The table lists volume per atom and lattice parameter c for 13 crystals of space group P321 that contain fluorine, calculated with PBE+U in VASP.

| crystal | volume per atom (Å³) | c (Å) |
|---|---|---|
| NaVFeF6 | 12.75 | 4.66 |
| Na6Ti2CrF18 | 14.53 | 5.18 |
| NaVCoF6 | 12.37 | 4.57 |
| KNaMnF6 | 16.54 | 5.76 |
| LiMnZnF6 | 11.59 | 4.65 |
| KCaCrF6 | 16.05 | 5.33 |
| GaCoAgF6 | 13.37 | 4.93 |
| KFeCoF6 | 14.86 | 5.45 |
| NaCrAgF6 | 14.32 | 5.05 |
| NaGaFeF6 | 12.81 | 4.92 |
| MnGaHgF6 | 14.86 | 5.12 |
| LiAlNiF6 | 10.44 | 4.56 |
| NaMgCrF6 | 12.28 | 4.78 |

The lattice parameter c spans from 4.56 Å for LiAlNiF6 to 5.76 Å for KNaMnF6. Where the lattice parameter c is larger, the volume per atom is usually larger too. Compared with MnGaHgF6, Na6Ti2CrF18 has a larger lattice parameter c (5.18 Å, 5.12 Å) and still a smaller volume per atom (14.53 Å³, 14.86 Å³). The 3 crystals that contain potassium have a mean lattice parameter c of 5.51 Å, the others one of 4.84 Å.

These calculations say nothing about whether all of the crystals can be made. Some are known only on paper.